The table covers 11 crystals that contain oxygen. Each row gives bulk modulus and volume per atom as calculated with PBEsol, using SIESTA.

```
crystal                    bulk modulus (GPa)  volume per atom (Å³)
SiO2 (rutile)                             287                   7.9
NaAlO2 (R-3m)                             135                   9.5
GeO2 (rutile)                             220                   9.7
SnO2 (fluorite)                           196                  11.3
CaTaO3 (cubic perovskite)                 202                  12.7
SrTaO3 (cubic perovskite)                 200                  13.0
LiTaO3 (Cmcm)                              76                  14.0
MoO3 (Cmcm)                               129                  14.1
HfSO (P2_13)                              157                  14.9
SrCaO2 (P4/nmm)                           104                  15.3
HfSiO4 (F-43m)                            111                  23.1
```

The bulk modulus ranges from 76 GPa for LiTaO3 up to 287 GPa for SiO2. I see a tendency for the bulk modulus to be lower in crystals whose volume per atom is larger. Against this tendency, CaTaO3 has a larger volume per atom than NaAlO2 (12.7 Å³ against 9.5 Å³) and yet a higher bulk modulus (202 GPa against 135 GPa). Another exception comes from HfSO and LiTaO3. The volume per atom of HfSO is larger, at 14.9 Å³ compared with 14.0 Å³ for LiTaO3, but HfSO still shows a bulk modulus of 157 GPa, which is higher than the 76 GPa of LiTaO3.